**Films that contain silver: mean nearest-neighbour distance and surface energy**

Below are 9 films that contain silver. For each, the table gives mean nearest-neighbour distance and surface energy as calculated with MACE-MPA-0 in MACE.

```json
[
  {"crystal": "AgGaS2(110)", "crystal structure": "I-42d", "film": "4.1 Å", "mean nearest-neighbour distance (Å)": 2.2976, "surface energy (J/m²)": 0.309},
  {"crystal": "Ag3SnP7(010)", "crystal structure": "P2_1/m", "film": "5.5 Å", "mean nearest-neighbour distance (Å)": 2.2835, "surface energy (J/m²)": 0.518},
  {"crystal": "Cu2AgSn(001)", "crystal structure": "Cmcm", "film": "4.4 Å", "mean nearest-neighbour distance (Å)": 2.6706, "surface energy (J/m²)": 0.664},
  {"crystal": "Ti2ZnAg(110)", "crystal structure": "P4/mmm", "film": "4.0 Å", "mean nearest-neighbour distance (Å)": 2.7267, "surface energy (J/m²)": 1.362},
  {"crystal": "TlAgTe(010)", "crystal structure": "Pnma", "film": "4.9 Å", "mean nearest-neighbour distance (Å)": 2.8780, "surface energy (J/m²)": 0.145},
  {"crystal": "NaAgO2(100)", "crystal structure": "C2/m", "film": "5.6 Å", "mean nearest-neighbour distance (Å)": 2.1355, "surface energy (J/m²)": 0.240},
  {"crystal": "AgSi4(100)", "crystal structure": "Fmmm", "film": "7.4 Å", "mean nearest-neighbour distance (Å)": 2.4470, "surface energy (J/m²)": 0.304},
  {"crystal": "AgW2(010)", "crystal structure": "Fmmm", "film": "4.4 Å", "mean nearest-neighbour distance (Å)": 2.6402, "surface energy (J/m²)": 1.753},
  {"crystal": "AgRu3(110)", "crystal structure": "P4/mmm", "film": "3.8 Å", "mean nearest-neighbour distance (Å)": 2.5893, "surface energy (J/m²)": 2.080}
]
```

For surface energy, the top value is 2.080 J/m², for AgRu3(110). The bottom value is 0.145 J/m², for TlAgTe(010). The surface energy does not follow the mean nearest-neighbour distance in any clear way in these data.